## Calculated work function and density of states near the Fermi level of films with (001) faces

The table lists 10 films with (001) faces with their work function and density of states near the Fermi level. We calculate all values with LDA in GPAW. The geometries are those relaxed with PBEsol, not with the method used for the values.

| crystal | crystal structure | film | work function (eV) | DOS within 0.2 eV of the Fermi level (states/eV per atom) |
|---|---|---|---|---|
| NbC(001) | rock salt | 8.9 Å | 3.921 | 0.403 |
| TiRu2SiGe2(001) | – | 12 Å, Si at the surface | 5.147 | 0.473 |
| Li9Al4(001) | P-1 | 5.1 Å | 3.000 | 0.342 |
| Hf2Au(001) | I4/mmm | 17.3 Å | 4.258 | 1.067 |
| Ge3Sn4(001) | C2/m | 12.1 Å | 4.361 | 0.422 |
| Al(001) | fcc | 18.1 Å | 4.279 | 0.394 |
| CoRuSi2(001) | P2_1 | 9.1 Å | 4.768 | 0.476 |
| CaSi(001) | Cmcm | 13.5 Å | 3.458 | 0.254 |
| Nb3Au2(001) | – | 8 Å, Au at the surface | 5.039 | 1.122 |
| MnSe(001) | – | 8 Å, Mn at the surface | 4.596 | 0.561 |

Crystals with a larger work function mostly have a higher density of states near the Fermi level as well. Hf2Au(001) has a work function of 4.258 eV and a density of states near the Fermi level of 1.067 states/eV per atom. TiRu2SiGe2(001) has a larger work function, 5.147 eV. Its density of states near the Fermi level, 0.473 states/eV per atom, is nonetheless lower. This pair goes against the trend. The density of states near the Fermi level ranges from 0.254 states/eV per atom for CaSi(001) to 1.122 states/eV per atom for Nb3Au2(001).